# Computed effective electron mass, effective hole mass, band gap and mean nearest-neighbour distance for crystals that contain titanium

This table covers 6 crystals that contain titanium. Its columns give the effective electron mass, effective hole mass, band gap and mean nearest-neighbour distance, computed with WC using SIESTA.

| crystal | electron mass (mₑ) | hole mass (mₑ) | band gap (eV) | mean nearest-neighbour distance (Å) |
|---|---|---|---|---|
| BaSrHfTiO6 (Pmmm) | 0.598 | 1.23 | 2.32 | 2.16 |
| Ba3Ti2PbO9 (Cmmm) | 0.469 | 1.33 | 1.10 | 2.14 |
| KLaTi2O6 (Fm-3m) | 0.536 | 1.18 | 1.72 | 2.10 |
| ZrTi2SnO8 (Imm2) | 0.665 | 1.92 | 1.64 | 1.97 |
| Ti3GeO8 (Immm) | 0.761 | 2.00 | 1.25 | 1.93 |
| Ti2SiGeO8 (Immm) | 0.608 | 1.65 | 1.06 | 1.85 |

Now compare the band gap with the mean nearest-neighbour distance. Crystals whose band gap is larger mostly have a larger mean nearest-neighbour distance too. This is a tendency, not a strict rule. Compare ZrTi2SnO8 with Ba3Ti2PbO9. The band gap is 1.64 eV for ZrTi2SnO8 and 1.10 eV for Ba3Ti2PbO9. The mean nearest-neighbour distance is 1.97 Å for ZrTi2SnO8 and 2.14 Å for Ba3Ti2PbO9. So here the trend breaks, since the mean nearest-neighbour distance of ZrTi2SnO8 is smaller. BaSrHfTiO6 has the largest band gap here, 2.32 eV. Ti2SiGeO8 has the smallest, 1.06 eV.